None of the numbers in this table were measured. They are the volume per atom and band gap of 7 crystals that contain fluorine, computed with PBE in SIESTA.

| crystal | structure | volume per atom (Å³) | band gap (eV) |
|---|---|---|---|
| Na3LiF4 | Pm-3m | 12.19 | 6.339 |
| Na2LiScF6 | Fm-3m | 12.86 | 6.113 |
| NaF | P6_3/mmc | 15.87 | 5.441 |
| K2PtF6 | P-3m1 | 15.99 | 2.402 |
| Y3SiGeF | Pmm2 | 23.84 | 0.000 |
| Y3Si2F | P-4m2 | 23.57 | 0.000 |
| Na3HfF8 | Cmcm | 15.78 | 0.000 |

Crystals with a larger band gap tend to have a smaller volume per atom. Compare K2PtF6 and Na3HfF8: the band gap is larger for K2PtF6 (2.402 eV, against 0.000 eV), while the volume per atom is larger (15.99 Å³, against 15.78 Å³). The 4 crystals that contain sodium have a mean volume per atom of 14.17 Å³, while the rest average 21.13 Å³. Of all the crystals in the table, Y3SiGeF has the largest volume per atom, at 23.84 Å³, and Na3LiF4 has the smallest, at 12.19 Å³.